Data set of point defects in crystals that contain oxygen: distance to the site's neighbours, maximum gap near the Fermi level, maximum atomic spin moment and change in volume per atom

Each row of the table is one of 8 point defects in crystals that contain oxygen, and the columns give its distance to the site's neighbours, maximum gap near the Fermi level, maximum atomic spin moment and change in volume per atom. The numbers were calculated in the unnamed code with r2SCAN.

```
crystal,crystal structure,defect,mean distance to neighbours (Å),max. gap near the Fermi level (eV),max. spin moment of an atom (μB),change in volume (%)
ScVO4,I4_1/a,"Mn-doped, cell of 24 atoms",1.70,1.63,1.6,-0.35
SiO2,P4_12_12,3.12% C,1.80,3.05,1.0,1.96
Ta2O5,Pmmn,25% Al,1.91,1.54,1.0,-3.73
BiFeO3,R3c,"Sb-doped, cell of 40 atoms",2.00,1.48,3.9,2.39
ZnAl2O4,spinel,"Ag-doped, cell of 56 atoms",2.09,3.79,0.4,1.43
GeO2,Pbcn,"In-doped, cell of 24 atoms",2.10,2.45,0.2,5.16
LiNbO3,R-3,"Ni-doped, cell of 40 atoms",2.12,2.02,1.4,-0.67
BaZrO3,I4/mcm,"La-doped, cell of 30 atoms",2.34,3.64,0.2,3.94
```

Of the crystals listed, Ag-doped ZnAl2O4 has the largest maximum gap near the Fermi level (3.79 eV) and Sb-doped BiFeO3 the smallest (1.48 eV). Across the table, a larger maximum gap near the Fermi level tends to go with a smaller maximum atomic spin moment. Ag-doped ZnAl2O4 and In-doped GeO2 go against this tendency. Ag-doped ZnAl2O4 has the larger maximum gap near the Fermi level of the two (3.79 eV against 2.45 eV), yet its maximum atomic spin moment (0.4 μB) is larger than that of In-doped GeO2 (0.2 μB).